We calculated the Debye temperature and Poisson's ratio of 19 crystals of space group Pm with MACE-MPA-0, using MACE 0.3.16. The results are collected in the table. The mean atomic mass column needs no calculation, since it follows from the formula alone.

```
crystal	elastic Debye temperature (K)	mean atomic mass (u)	Poisson's ratio
MgHg5Se3S3	160.4	113.4	0.35
Nb3Pt4WSi4	349.9	112.9	0.36
Cd3Ni2AgPtSn3	203.5	111.4	0.35
NiAg2Sn	165.7	98.3	0.40
Ni4CuAg7Sn4	192.1	95.5	0.39
Pt2Ru2Si3Ge	344.7	93.6	0.33
MgZnCdHgSe4	191.0	89.8	0.34
AlCd2Pd	203.2	89.6	0.34
Pd3PtSi3Ge	334.4	83.9	0.33
Al2Ga2Sb3As	261.2	79.2	0.28
CoPd3Si2Ge2	352.6	72.5	0.32
Co3PdSi2Ge2	432.1	60.6	0.31
Co2Ni2SiGe3	418.9	60.2	0.31
Co6Ni2SiGe3	443.7	59.7	0.33
Zr7NiSi8	467.5	57.6	0.26
MnFeCoNi2	461.2	57.4	0.27
Al2Co3Ni2Cu3	433.1	53.9	0.31
MgZn4Cd3O8	316.1	46.9	0.38
YSc4In3N8	601.2	45.3	0.24
```

Of the crystals in the table, YSc4In3N8 has the highest Debye temperature (601.2 K) and MgHg5Se3S3 the lowest (160.4 K). If one sorts the crystals by Poisson's ratio, the Debye temperature mostly moves the other way: a higher Poisson's ratio tends to come with a lower Debye temperature. The tendency does not hold for Co6Ni2SiGe3 and Al2Ga2Sb3As. With 0.33 against 0.28, Co6Ni2SiGe3 has the higher Poisson's ratio, but with 443.7 K against 261.2 K, its Debye temperature is higher. If we separate the 3 crystals that contain silver from the rest, their mean Debye temperature is 187.1 K, against 360.7 K for the rest.